The following table covers 11 crystals of the NiAs type. The density and volume per atom given there were calculated in VASP 6.6.1 with LDA. The mean atomic mass in the table is not a result of the calculations. It follows directly from the formula.

| crystal | mean atomic mass (u) | density (g/cm³) | volume per atom (Å³) |
|---|---|---|---|
| BN | 12 | 3.9 | 5.2 |
| KI | 83 | 3.5 | 39.9 |
| NaH | 12 | 1.5 | 13.0 |
| BaO | 77 | 6.4 | 19.8 |
| BaTe | 132 | 5.3 | 41.6 |
| MgO | 20 | 3.7 | 9.0 |
| CaO | 28 | 3.5 | 13.2 |
| NaCl | 29 | 2.4 | 20.5 |
| BeS | 21 | 2.9 | 11.8 |
| VH | 26 | 5.7 | 7.5 |
| SrO | 52 | 5.4 | 16.1 |

The mean atomic mass and the volume per atom tend to rise together: crystals with a higher mean atomic mass mostly show a larger volume per atom. This does not hold for VH and NaH. The mean atomic mass of VH is higher, at 26 u against 12 u, but its volume per atom is smaller, at 7.5 Å³ against 13.0 Å³. The volume per atom is largest for BaTe and smallest for BN, at 41.6 Å³ and 5.2 Å³.